Here we collect 16 films with (100) faces and list their surface energy and mean nearest-neighbour distance. All values were calculated with PET-OMat-S, using UPET 0.3.1.

```
crystal	crystal structure	film	surface energy (J/m²)	mean nearest-neighbour distance (Å)
Si2GeSnC2(100)	Imm2	4.7 Å	1.518	2.0217
InAu3(100)	Pmmn	7.1 Å	0.541	2.9331
Ti3Cr2N5(100)	C2/m	12.6 Å	2.003	1.9943
Pb4TeSeS2(100)	C2/m	14.1 Å	0.355	2.8347
Al4GaP5(100)	I-4	8.6 Å	1.416	2.3322
BaHfTe3(100)	Pnma	4.0 Å	0.540	2.9356
CoCu(100)	C2/m	10.1 Å	1.718	2.4270
TaAl2Ni(100)	I-4m2	3.8 Å	1.655	2.5252
Li3PS4(100)	I-42m	5.6 Å	0.420	2.1476
Al2CoRu(100)	P2_1	9.3 Å	2.470	2.4297
SiC(100)	C2/m	10.0 Å	1.340	1.7298
Cr2In(100)	I4/mmm	9.0 Å	1.601	2.5383
HfTi2(100)	C2/m	10.6 Å	1.844	2.8482
LiNiP(100)	P4/nmm	9.3 Å	0.891	2.3172
CoPd(100)	Pmmn	5.3 Å	1.773	2.4200
Sr2CuBr2O2(100)	I4/mmm	6.0 Å	0.933	2.5058
```

If we sort the table by mean nearest-neighbour distance, BaHfTe3(100) comes out on top with 2.9356 Å and SiC(100) at the bottom with 1.7298 Å. The surface energy and the mean nearest-neighbour distance of these crystals do not follow each other in any clear way.